**Calculated maximum gap near the Fermi level and maximum atomic spin moment for point defects in crystals that contain oxygen**

I ran r2SCAN+D3(BJ)-ATM calculations in the unnamed plane-wave code for 9 point defects in crystals that contain oxygen, and the table gives the resulting maximum gap near the Fermi level and maximum atomic spin moment. The crystal structures had been relaxed with PBE before these calculations.

\begin{tabular}{lrrrr}
\hline
crystal & crystal structure & defect & max. gap near the Fermi level (eV) & max. spin moment of an atom (μB) \\
\hline
SiO2 & P3\_221 & Si vacancy, cell of 26 atoms & 3.7 & 0.775 \\
HfO2 & P2\_1/c & Hf vacancy, cell of 23 atoms & 3.5 & 0.810 \\
LaPO4 & I4\_1/amd & N-doped, cell of 36 atoms & 3.2 & 0.498 \\
LaHf2AgO6 & Pmn2\_1 & N-doped, cell of 40 atoms & 2.2 & 0.444 \\
AlGaCu2O4 & P-3m1 & Cu vacancy, cell of 31 atoms & 1.6 & 0.165 \\
TaNbAl2N4O2 & P1 & N vacancy (site 4 of 4), cell of 29 atoms & 1.5 & 0.212 \\
Li2PdO2 & Immm & 10\% N & 0.9 & 0.441 \\
MgZn2CdO4 & Amm2 & 25\% Ag & 0.6 & 0.303 \\
NaNbO3 & R3c & P-doped, cell of 30 atoms & 0.5 & 0.423 \\
\hline
\end{tabular}

There was a general tendency for a larger maximum gap near the Fermi level to go with a larger maximum atomic spin moment. This did not hold for the Cu vacancy in AlGaCu2O4 compared with P-doped NaNbO3. With a larger maximum gap near the Fermi level of 1.6 eV against 0.5 eV, the Cu vacancy in AlGaCu2O4 still had a smaller maximum atomic spin moment, 0.165 μB against 0.423 μB.